Using VASP with LDA, we computed minimum direct gaps for 9 crystals of four elements. The values follow. These calculations use structures relaxed with PBE+D3(BJ). The column of mean atomic mass needs no calculation, since the formula fixes it.

```json
[
  {"crystal": "ZrSn2Se5S (P3m1)", "minimum direct gap (eV)": 0.69, "mean atomic mass (u)": 83.95},
  {"crystal": "Bi3SbTe4Se2 (Cm)", "minimum direct gap (eV)": 0.18, "mean atomic mass (u)": 141.70},
  {"crystal": "Ga3In3Te2Se4 (Cm)", "minimum direct gap (eV)": 0.20, "mean atomic mass (u)": 93.73},
  {"crystal": "WMoTeS3 (P3m1)", "minimum direct gap (eV)": 0.87, "mean atomic mass (u)": 83.93},
  {"crystal": "CaBiS2F (P4/nmm)", "minimum direct gap (eV)": 0.70, "mean atomic mass (u)": 66.44},
  {"crystal": "Li3AgAuCl5 (Imm2)", "minimum direct gap (eV)": 1.65, "mean atomic mass (u)": 50.29},
  {"crystal": "Ca2CdSnCl8 (P4mm)", "minimum direct gap (eV)": 2.18, "mean atomic mass (u)": 49.57},
  {"crystal": "ZrHfSi2O8 (C2/m)", "minimum direct gap (eV)": 2.53, "mean atomic mass (u)": 37.82},
  {"crystal": "W2Mo2SeS7 (Pm)", "minimum direct gap (eV)": 1.40, "mean atomic mass (u)": 71.91}
]
```

Broadly, a crystal with a higher mean atomic mass has a smaller minimum direct gap. Compared with CaBiS2F, WMoTeS3 has a higher mean atomic mass (83.93 u, 66.44 u) and still a larger minimum direct gap (0.87 eV, 0.70 eV). For the 3 entries that contain tellurium, the mean minimum direct gap comes to 0.42 eV, compared with 1.52 eV for the rest.

These calculations say nothing about whether all of the crystals can be made. Some are known only on paper.